## Calculated Debye temperature, entropy at 298 K and estimated Vickers hardness for crystals of space group P-4m2 that contain arsenic

This file holds Debye temperature, entropy at 298 K and estimated Vickers hardness for 9 crystals of space group P-4m2 that contain arsenic. The values come from PBEsol calculations run in Quantum ESPRESSO.

| crystal | elastic Debye temperature (K) | entropy at 298 K (J/(K·mol of atoms)) | estimated Vickers hardness (GPa) |
|---|---|---|---|
| AlBAs2 | 477 | 22.5 | 9 |
| GaBAs2 | 446 | 24.7 | 10 |
| Al2AsP | 444 | 24.4 | 6 |
| Ga2AsN | 382 | 26.2 | 7 |
| Ga2AsP | 377 | 29.6 | 7 |
| GaAlAs2 | 353 | 30.4 | 6 |
| Al2SbAs | 324 | 30.6 | 5 |
| GaInAs2 | 272 | 36.3 | 5 |
| In2AsP | 259 | 35.7 | 4 |

The highest Debye temperature belongs to AlBAs2 (477 K). The lowest Debye temperature belongs to In2AsP (259 K). Sorting by Debye temperature roughly reverses the order by entropy at 298 K. Crystals with a higher Debye temperature mostly have a lower entropy at 298 K.

The trend does not hold for GaBAs2 and Al2AsP. Debye temperature: 446 K for GaBAs2, 444 K for Al2AsP. Entropy at 298 K: 24.7 J/(K·mol of atoms) for GaBAs2, 24.4 J/(K·mol of atoms) for Al2AsP. So GaBAs2 has the higher Debye temperature, but its entropy at 298 K is higher. Replacing one element by the next one down its group lowers the Debye temperature each time: Al2AsP 444 K, Ga2AsP 377 K, In2AsP 259 K.